For this entry we calculated the elastic constant C33, longitudinal speed of sound, elastic constant C11 and maximum zone-centre phonon frequency without LO shift of 15 crystals of space group P6/mmm, using MACE-MPA-0 as implemented in MACE 0.3.16.

| crystal | C33 (GPa) | longitudinal speed of sound (km/s) | C11 (GPa) | max. phonon at Γ, no LO shift (cm⁻¹) |
|---|---|---|---|---|
| MgCo6Si6 | 435.41 | 7.170 | 287.55 | 441 |
| HfCo3P2 | 423.78 | 6.140 | 372.37 | 364 |
| LaNi3B2 | 317.95 | 6.134 | 286.89 | 494 |
| GaCo3Ge2 | 324.36 | 5.893 | 269.19 | 307 |
| LaMg2Al3 | 128.53 | 5.581 | 102.01 | 357 |
| GaRh3Ge2 | 299.83 | 5.328 | 245.73 | 246 |
| ScRh5 | 336.97 | 5.220 | 242.90 | 257 |
| GaRu3Ge2 | 278.80 | 5.058 | 196.18 | 258 |
| LuAl5 | 132.71 | 4.954 | 119.31 | 381 |
| LaAl3Ag2 | 169.87 | 4.864 | 127.80 | 320 |
| GaIr3Ge2 | 335.49 | 4.713 | 315.38 | 237 |
| YIr5 | 460.77 | 4.609 | 329.01 | 192 |
| CdCo | 168.71 | 3.977 | 145.80 | 231 |
| BaLi5 | 19.54 | 3.550 | 19.87 | 337 |
| ThNi2 | 132.48 | 3.422 | 133.51 | 195 |

The longitudinal speed of sound ranges from 3.422 km/s for ThNi2 up to 7.170 km/s for MgCo6Si6. Crystals with a higher longitudinal speed of sound tend to have a higher maximum zone-centre phonon frequency without LO shift as well, though this is a tendency and not a strict rule. Take GaCo3Ge2 (longitudinal speed of sound 5.893 km/s, maximum zone-centre phonon frequency without LO shift 307 cm⁻¹) and LuAl5 (longitudinal speed of sound 4.954 km/s, maximum zone-centre phonon frequency without LO shift 381 cm⁻¹). The first has the higher longitudinal speed of sound, but its maximum zone-centre phonon frequency without LO shift is lower, which goes against the trend.